The data cover 16 crystals that contain oxygen. Their densities of states at the Fermi level were computed in the unnamed plane-wave code at the r2SCAN level. The structures used here come from an earlier relaxation with PBEsol. The mean atomic mass was taken from the formula, not from the calculations.

```
crystal             mean atomic mass (u)  DOS at the Fermi level (states/eV per atom)
TaPb2BiO6 (P4/mmm)                    90                                        0.171
NbPb2BiO6 (P4/mmm)                    81                                        0.192
VPb2BiO6 (P4/mmm)                     77                                        0.056
PtO2 (rutile)                         76                                        0.295
Pb2BiPO6 (P4/mmm)                     75                                        0.144
CdCu2SnO4 (P-3m1)                     53                                        0.308
Gd2TiCoO6 (Fm-3m)                     52                                        0.479
SmYO2F2 (R3m)                         52                                        1.649
Pr2TiZnO6 (Fm-3m)                     49                                        2.151
Sc2NbPbO6 (R32)                       49                                        0.580
Pr2TiCoO6 (Fm-3m)                     48                                        1.804
Pr2TiNiO6 (Fm-3m)                     48                                        2.043
Pr2TiMnO6 (Fm-3m)                     48                                        1.922
CdCu3O4 (Pm)                          46                                        0.546
SrSc2NbO6 (R32)                       37                                        0.523
CaSc2NbO6 (R32)                       32                                        0.414
```

The highest density of states at the Fermi level in the table belongs to Pr2TiZnO6, at 2.151 states/eV per atom. The lowest belongs to VPb2BiO6, at 0.056 states/eV per atom. The mean atomic mass and the density of states at the Fermi level tend to move in opposite directions. Where the mean atomic mass is higher, the density of states at the Fermi level is mostly lower.

Against the trend, the density of states at the Fermi level of Pr2TiZnO6 is higher than that of CaSc2NbO6, at 2.151 states/eV per atom against 0.414 states/eV per atom. This holds although the mean atomic mass of Pr2TiZnO6 is higher, at 49 u against 32 u. Consider the series VPb2BiO6 0.056 states/eV per atom, NbPb2BiO6 0.192 states/eV per atom, TaPb2BiO6 0.171 states/eV per atom. One element moves down its group, but the density of states at the Fermi level shows no steady trend. The mean density of states at the Fermi level is 1.980 states/eV per atom for the 4 crystals that contain praseodymium. It is 0.446 states/eV per atom for the remaining crystals. The mean atomic mass is almost equal for CdCu2SnO4 (53 u) and SmYO2F2 (52 u). The density of states at the Fermi level is 0.308 states/eV per atom for CdCu2SnO4 and 1.649 states/eV per atom for SmYO2F2.